# Films with (11-20) faces compared by net spin moment per atom and work function

The following table gathers the net spin moment per atom and work function of 7 films with (11-20) faces. All values come from calculations with LDA, carried out in GPAW. The crystal structures used here had been relaxed beforehand with PBE.

| crystal | crystal structure | film | net moment per atom (μB) | work function (eV) |
|---|---|---|---|---|
| Co3Ag2Rh(11-20) | – | 8 Å, Rh at the surface | 1.08 | 4.84 |
| Co3Ag2Pd(11-20) | – | 8 Å, Pd at the surface | 0.95 | 4.83 |
| MnTe(11-20) | NiAs type | 4.2 Å | 2.20 | 5.00 |
| AlCo(11-20) | R-3m | 4.1 Å | 0.42 | 4.20 |
| CoAg(11-20) | WC type | 8.1 Å | 0.85 | 4.53 |
| Co3Ag2Ru(11-20) | – | 8 Å, Ru at the surface | 1.25 | 4.60 |
| FeCo(11-20) | R-3m | 5.1 Å | 2.21 | 3.76 |

The work function ranges from 3.76 eV for FeCo(11-20) up to 5.00 eV for MnTe(11-20). Comparing the work function with the net spin moment per atom, we find no clear pattern connecting the two for these crystals.